### A table of volume per atom and maximum atomic spin moment for crystals of four elements

Using r2SCAN+D3(BJ)-ATM in the unnamed plane-wave code, we calculated the volume per atom and maximum atomic spin moment of 8 crystals of four elements, and the results are listed below.

| crystal | volume per atom (Å³) | max. spin moment of an atom (μB) |
|---|---|---|
| Ba2LaRuO6 (P-1) | 15.6 | 1.8 |
| Sr2CaRu3O9 (P4/mmm) | 12.0 | 1.1 |
| HfTiV2O8 (Imm2) | 10.6 | 1.1 |
| VW3Se2S6 (P3m1) | 18.7 | 0.9 |
| VWSeS3 (P3m1) | 18.5 | 0.9 |
| In2CuSnO6 (P-6m2) | 12.4 | 0.7 |
| ReW3Se3S5 (P3m1) | 19.2 | 0.5 |
| ReMo3Se3S5 (P3m1) | 19.1 | 0.5 |

Of the crystals listed, 4 contain selenium. Their mean maximum atomic spin moment is 0.7 μB, while the others have a mean of 1.2 μB. Crystals with a larger volume per atom tend to have a smaller maximum atomic spin moment, though there are exceptions. Exceptions exist. Take Ba2LaRuO6: its volume per atom, 15.6 Å³, is larger than that of Sr2CaRu3O9, 12.0 Å³. Yet its maximum atomic spin moment, 1.8 μB, is larger than that of Sr2CaRu3O9, 1.1 μB.